# Mean nearest-neighbour distance and minimum direct gap for a set of crystals of space group R-3m

The values below are calculated, not measured. They give the mean nearest-neighbour distance and minimum direct gap of 8 crystals of space group R-3m, from rVV10 runs in Quantum ESPRESSO 7.5. Note one point about the mean atomic mass. It is taken from the formula, not calculated.

| crystal | mean nearest-neighbour distance (Å) | mean atomic mass (u) | minimum direct gap (eV) |
|---|---|---|---|
| ScAlN2 | 2.142 | 25.0 | 2.6 |
| LiLaBr4 | 3.008 | 77.6 | 1.8 |
| PbAs2Te2O2 | 2.614 | 92.0 | 0.5 |
| Bi2TeSe2 | 3.004 | 140.7 | 0.4 |
| PbBi2Te4 | 3.191 | 162.2 | 0.4 |
| PbAs2Te2S2 | 2.853 | 96.6 | 0.3 |
| InP | 2.424 | 72.9 | 0.3 |
| PbAs2Te2Se2 | 2.905 | 110.0 | 0.2 |

Crystals with a larger mean nearest-neighbour distance mostly have a higher mean atomic mass as well. There are exceptions. Compare LiLaBr4 and PbAs2Te2S2: mean nearest-neighbour distance 3.008 Å and 2.853 Å, mean atomic mass 77.6 u and 96.6 u. Here the crystal with the larger mean nearest-neighbour distance has the lower mean atomic mass, against the trend.

A calculated result does not mean the crystal can be made. Some of the crystals here are known only on paper.